The following densities of states near the Fermi level of 9 crystals of three elements come from calculations I ran in the unnamed plane-wave code with HSEsol. The crystal structures were relaxed beforehand with r2SCAN. The mean atomic mass is not a calculated result but follows directly from the formula.

```
crystal,structure,mean atomic mass (u),DOS within 0.2 eV of the Fermi level (states/eV per atom)
BaPt4Si4,I4/m,114,0.152
TaSiP,P4/nmm,80,0.175
WSi2C3,P3m1,46,0.200
TaSiAs,P4/nmm,95,0.239
Y5AuTe4,I4/m,115,0.256
InAu2Pd,P4/mmm,154,0.351
NbSi2C3,P3m1,31,0.364
InNiAu2,P4/mmm,142,0.415
Sc6Ga2O,Fm-3m,47,0.805
```

Sc6Ga2O has the highest density of states near the Fermi level in the table, at 0.805 states/eV per atom, and BaPt4Si4 the lowest, at 0.152 states/eV per atom. In this set, knowing the density of states near the Fermi level of a crystal tells little about its mean atomic mass.